**Elastic constant C12 and band gap across crystals of space group R3m that contain sulfur**

Below are elastic constant C12 and band gap of 9 crystals of space group R3m that contain sulfur. The values come from PBE calculations run in CP2K.

```
crystal  C12 (GPa)  band gap (eV)
CdSnTeS         30           0.00
Zn2TeS          34           0.23
CdPbTeS         37           0.27
ZnHgS2          40           0.31
AgSbS2          34           0.38
KScTeS          22           0.75
CdZnS2          42           1.22
ScAgS2          39           1.25
KLaTeS          19           1.59
```

No clear link between band gap and elastic constant C12 appears in these data.